**On the minimum direct gaps of crystals that contain potassium**

Calculations with rSCAN in VASP 6.6.1 yield the minimum direct gaps for 15 crystals that contain potassium. These values make up the table. The calculations start from structures relaxed with another method, PBEsol. The mean atomic mass is not a result of the calculations. It follows directly from the formula.

<table>
<tr><th>crystal</th><th>structure</th><th>mean atomic mass (u)</th><th>minimum direct gap (eV)</th></tr>
<tr><td>KAlAgF5</td><td>Pmmm</td><td>33.6</td><td>3.82</td></tr>
<tr><td>RbKCl2</td><td>R-3m</td><td>48.9</td><td>5.71</td></tr>
<tr><td>K2Ge2Br3Cl3</td><td>P-4m2</td><td>57.0</td><td>0.51</td></tr>
<tr><td>K4TaAlCl12</td><td>R-3m</td><td>43.9</td><td>1.62</td></tr>
<tr><td>K4TaInCl12</td><td>R-3m</td><td>48.8</td><td>2.03</td></tr>
<tr><td>K2TeI3Br3</td><td>R3m</td><td>91.8</td><td>1.96</td></tr>
<tr><td>K2SnCl6</td><td>P4/mnc</td><td>45.5</td><td>3.18</td></tr>
<tr><td>K2LuCuI6</td><td>Fm-3m</td><td>107.8</td><td>2.21</td></tr>
<tr><td>K2SnCl6</td><td>P2_1/c</td><td>45.5</td><td>3.35</td></tr>
<tr><td>KBe2BO3F2</td><td>R32</td><td>17.1</td><td>6.86</td></tr>
<tr><td>K2YCuI6</td><td>Fm-3m</td><td>99.2</td><td>2.67</td></tr>
<tr><td>K2SnCl6</td><td>Fm-3m</td><td>45.5</td><td>2.86</td></tr>
<tr><td>KBe2BO3F2</td><td>R-3c</td><td>17.1</td><td>6.84</td></tr>
<tr><td>KZr2BiO6</td><td>P4/mmm</td><td>52.7</td><td>3.11</td></tr>
<tr><td>K3NaS2O8</td><td>P-3m1</td><td>23.7</td><td>6.37</td></tr>
</table>

Where the minimum direct gap is larger, the mean atomic mass is usually lower. Compare KZr2BiO6 with K4TaAlCl12. The minimum direct gap is 3.11 eV for KZr2BiO6 and 1.62 eV for K4TaAlCl12. The mean atomic mass, however, is 52.7 u for KZr2BiO6 and 43.9 u for K4TaAlCl12, so it is higher for KZr2BiO6. Among these crystals, KBe2BO3F2 (R32) reaches the largest minimum direct gap. The crystal with the smallest minimum direct gap is K2Ge2Br3Cl3. A mean minimum direct gap of 5.79 eV holds for the 4 crystals that contain oxygen. The rest have a mean of 2.72 eV.